Band gaps of crystals that contain titanium

For 13 crystals that contain titanium we calculated the band gaps with LDA+U, using SIESTA. The results are collected in the table below. The crystal structures used in these calculations had previously been relaxed with PBE. It should be borne in mind that the mean atomic mass is determined by the formula and not by the calculations. Calculations of this kind do not show whether all of these crystals can be made, and some of them exist only on paper.

| crystal | structure | mean atomic mass (u) | band gap (eV) |
|---|---|---|---|
| CaTiO3 | I4/mcm | 27.19 | 2.6 |
| MgTi2ZnO6 | R3 | 28.14 | 3.5 |
| SrCaTi2O6 | P4/mmm | 31.94 | 2.2 |
| Li2TiWO6 | R3 | 34.16 | 2.9 |
| Ca2TiSnO6 | P4/mmm | 34.27 | 2.2 |
| Na2TiWO6 | R3 | 37.37 | 2.2 |
| TiCu2WO6 | R3 | 45.48 | 0.9 |
| HfTiO4 | P2_1/m | 48.39 | 3.5 |
| HfTiO4 | I-4m2 | 48.39 | 2.5 |
| Sr2HfTiO6 | Amm2 | 49.76 | 2.9 |
| Ba2ZrTiO6 | P4/mmm | 50.97 | 2.1 |
| ZrHf2TiO8 | C222 | 52.01 | 3.1 |
| Hf3TiO8 | C222 | 59.28 | 3.2 |

Averaged over the 3 crystals that contain tungsten, the band gap is 2.0 eV. For the other crystals the mean is 2.8 eV. The data show no consistent trend linking the band gap to the mean atomic mass.